## Calculated ionisation energy and surface energy of films with (11-20) faces that contain selenium

The 12 films with (11-20) faces that contain selenium in the table are listed with their ionisation energy and surface energy. These were obtained from calculations with PBEsol in VASP.

| crystal | crystal structure | film | ionisation energy (eV) | surface energy (J/m²) |
|---|---|---|---|---|
| MgSe(11-20) | wurtzite | 4.2 Å | 6.4 | 0.426 |
| MgBeSe2(11-20) | P3m1 | 7.8 Å | 6.0 | 0.339 |
| MgCdSe2(11-20) | P3m1 | 6.4 Å | 6.0 | 0.409 |
| MgCd3Se3S(11-20) | R3m | 10.6 Å | 5.8 | 0.392 |
| CdHgSeS(11-20) | P3m1 | 6.4 Å | 5.8 | 0.266 |
| Cd4HgSe4S(11-20) | R3m | 8.6 Å | 5.7 | 0.302 |
| MgCd4Te2Se3(11-20) | R3m | 6.6 Å | 5.5 | 0.338 |
| Hg5Se2S3(11-20) | R3m | 4.2 Å | 5.4 | 0.152 |
| Zn2CdTe2Se(11-20) | P3m1 | 6.4 Å | 5.4 | 0.275 |
| Hg2TeSe(11-20) | P3m1 | 4.5 Å | 5.3 | 0.115 |
| Pb5TeSe2S2(11-20) | R-3m | 4.3 Å | 4.8 | 0.261 |
| Na2Li2TeSe(11-20) | R3m | 7.1 Å | 4.6 | 0.291 |

The highest surface energy belongs to MgSe(11-20) (0.426 J/m²), the lowest surface energy to Hg2TeSe(11-20) (0.115 J/m²). Crystals with a higher ionisation energy mostly have a higher surface energy as well. An exception: Hg5Se2S3(11-20), with a higher ionisation energy than Na2Li2TeSe(11-20) (5.4 eV against 4.6 eV), has a surface energy of 0.152 J/m², which is lower than the 0.291 J/m² of Na2Li2TeSe(11-20). The same deviation also occurs for CdHgSeS(11-20) and MgCd4Te2Se3(11-20). With 5.8 eV, CdHgSeS(11-20) has the higher ionisation energy of the two (MgCd4Te2Se3(11-20): 5.5 eV), yet its surface energy of 0.266 J/m² is lower than the 0.338 J/m² of MgCd4Te2Se3(11-20). The 5 crystals that contain magnesium have a mean surface energy of 0.381 J/m². The others have a mean of 0.237 J/m².